Calculated values of surface energy and mean nearest-neighbour distance are given below for 21 films that contain sodium. All were obtained with PET-OMAD-S in UPET 0.3.1.

| crystal | crystal structure | film | surface energy (J/m²) | mean nearest-neighbour distance (Å) |
|---|---|---|---|---|
| NaSbO3(11-20) | R-3 | 10.7 Å | 1.057 | 2.0425 |
| NaMo3Se3(0001) | P6_3/m | 11.3 Å | 1.033 | 2.6396 |
| NaLaZn2Ag2(010) | Cm | 7.0 Å | 0.803 | 2.7384 |
| NaAlSi(100) | P4/nmm | 10.3 Å | 0.706 | 2.7027 |
| Na2MgSn(10-10) | P6_3/mmc | 8.7 Å | 0.704 | 2.9570 |
| NaAuPb(110) | Fmmm | 4.9 Å | 0.491 | 2.8066 |
| NaC(110) | I4_1/acd | 9.5 Å | 0.442 | 1.8932 |
| Na6ZnSn2(010) | C2/m | 8.1 Å | 0.400 | 2.9087 |
| Na2TeO3(100) | Pma2 | 10.6 Å | 0.386 | 2.0878 |
| Na4SnS4(001) | P-42_1c | 14.0 Å | 0.379 | 2.5735 |
| Na3Bi(110) | Fm-3m | 8.1 Å | 0.369 | 3.1746 |
| Na2Se(110) | antifluorite | 9.7 Å | 0.367 | 2.8679 |
| Na2Ag3Cl5(010) | C2/m | 5.9 Å | 0.338 | 2.5698 |
| NaCd(010) | Pmmn | 5.2 Å | 0.321 | 3.0282 |
| NaLiAl2Se4(110) | C222_1 | 13.2 Å | 0.294 | 2.4186 |
| Na3Sn(100) | I4/mmm | 7.2 Å | 0.290 | 3.1513 |
| NaAuSe(11-20) | P6_3/mmc | 4.4 Å | 0.289 | 2.5684 |
| RbNaTiF6(110) | F-43m | 12.0 Å | 0.289 | 2.0194 |
| NaCl(001) | rock salt | 8.4 Å | 0.168 | 2.7773 |
| NaBiTe2(11-20) | R3m | 7.9 Å | 0.161 | 2.8828 |
| NaAgCl2(110) | P4/mmm | 5.5 Å | 0.153 | 2.6822 |

The mean nearest-neighbour distance is largest for Na3Bi(110), with 3.1746 Å, and smallest for NaC(110), with 1.8932 Å. For the crystals listed, the mean nearest-neighbour distance shows no clear dependence on the surface energy.